We calculated minimum direct gaps for 18 crystals of space group C2 with GLLB-SC, using GPAW 26.7.0. The table gives the results. All structures had been relaxed with r2SCAN before these calculations. Mean atomic masses follow from the chemical formulas and are not results of the calculations.

| crystal | mean atomic mass (u) | minimum direct gap (eV) |
|---|---|---|
| SiGeO4 | 27 | 7.699 |
| B3AsO6 | 20 | 7.580 |
| Si2GeSnO8 | 31 | 6.593 |
| Ti2SnO6 | 34 | 6.281 |
| Si3Ge3N8 | 30 | 4.861 |
| Mg2SiSnN4 | 31 | 4.141 |
| CaAlInTe2S2 | 72 | 3.904 |
| Hf3Si3N8 | 52 | 3.678 |
| Mg3Zn3Al4N8 | 27 | 3.564 |
| Zr3Ge3N8 | 43 | 3.406 |
| Zr3Si3N8 | 34 | 3.361 |
| SiGeSn2Se4S4 | 65 | 3.307 |
| Y2ScIn3N6 | 54 | 2.494 |
| TiGeSn2Se4S4 | 67 | 2.063 |
| ZnAlInTe2S2 | 75 | 1.861 |
| Ge3Sn3N8 | 49 | 1.753 |
| TiSn3Se2S6 | 63 | 0.856 |
| Si8Ge7C | 47 | 0.763 |

In most cases, the mean atomic mass decreases as the minimum direct gap increases. The trend does not hold for CaAlInTe2S2 and Si8Ge7C. With 3.904 eV against 0.763 eV, the minimum direct gap of CaAlInTe2S2 is larger, while its mean atomic mass, 72 u against 47 u, is higher. The tendency also fails for Ti2SnO6 and Mg3Zn3Al4N8. With minimum direct gap values of 6.281 eV and 3.564 eV, Ti2SnO6 has the larger minimum direct gap, yet its mean atomic mass, 34 u, is higher than that of Mg3Zn3Al4N8, 27 u. The minimum direct gap of Zr3Si3N8 (3.361 eV) is close to that of SiGeSn2Se4S4 (3.307 eV), yet their mean atomic mass differs clearly, 34 u against 65 u. The calculations do not establish that these crystals can all be made. Some have never existed outside of paper.